Computed surface energy and mean nearest-neighbour distance across films that contain iron

Calculations with MACE-MPA-0 in MACE give the surface energy and mean nearest-neighbour distance shown here. The set holds 9 films that contain iron.

| crystal | crystal structure | film | surface energy (J/m²) | mean nearest-neighbour distance (Å) |
|---|---|---|---|---|
| FeW2B2(100) | Immm | 11.1 Å | 4.0 | 2.0763 |
| Fe2B(101) | I4/mcm | 6.4 Å | 2.8 | 2.0933 |
| Fe2Ni3(110) | I4/mmm | 5.3 Å | 2.4 | 2.4673 |
| FeSi(001) | P2_13 | 6.6 Å | 2.1 | 2.3022 |
| Al2Fe(100) | I4/mmm | 7.4 Å | 2.0 | 2.4993 |
| AlFe2Co(110) | P4/mmm | 5.7 Å | 1.9 | 2.4259 |
| MnFeNiPt(110) | P4mm | 7.6 Å | 1.9 | 2.5165 |
| ScTaFe(110) | Fmmm | 4.5 Å | 1.7 | 2.3704 |
| FeRu2Sn(110) | Heusler | 4.3 Å | 1.5 | 2.5781 |

As a rule, a higher surface energy goes with a smaller mean nearest-neighbour distance. Some crystals may not follow it. Al2Fe(100) goes against this. Its surface energy is higher than that of ScTaFe(110), 2.0 J/m² against 1.7 J/m². Yet its mean nearest-neighbour distance is larger: 2.4993 Å against 2.3704 Å. Compare the two ends. FeRu2Sn(110) shows the largest mean nearest-neighbour distance, 2.5781 Å. FeW2B2(100) shows the smallest mean nearest-neighbour distance, 2.0763 Å.